Crystals that contain oxygen: calculated Young's modulus, longitudinal speed of sound, minimum direct gap and transverse speed of sound

For this exercise we take 9 crystals that contain oxygen and tabulate their Young's modulus, longitudinal speed of sound, minimum direct gap and transverse speed of sound, values that were calculated with PBEsol using VASP.

| crystal | structure | Young's modulus (GPa) | longitudinal speed of sound (km/s) | minimum direct gap (eV) | transverse speed of sound (km/s) |
|---|---|---|---|---|---|
| Cs2HgS2O6 | R-3m | 25 | 3.00 | 1.9 | 1.30 |
| NaSbO2 | C2/c | 59 | 3.84 | 1.3 | 2.19 |
| Bi2SO2 | P-3m1 | 116 | 4.34 | 2.0 | 2.24 |
| LuInO3 | R-3c | 138 | 5.03 | 1.3 | 2.52 |
| ScIn2Cu3O6 | P-3m1 | 109 | 5.74 | 0.8 | 2.61 |
| K2TaBiO6 | Fm-3m | 247 | 6.43 | 0.6 | 3.82 |
| ZrO2 | fluorite | 289 | 7.99 | 3.8 | 4.19 |
| SiGe2SnO8 | Pm | 327 | 8.22 | 1.7 | 4.64 |
| ScBO3 | R-3c | 209 | 9.00 | 4.2 | 4.83 |

Here the longitudinal speed of sound and the transverse speed of sound put the crystals in one and the same order, without exception. The longitudinal speed of sound is highest for ScBO3, at 9.00 km/s, and lowest for Cs2HgS2O6, at 3.00 km/s.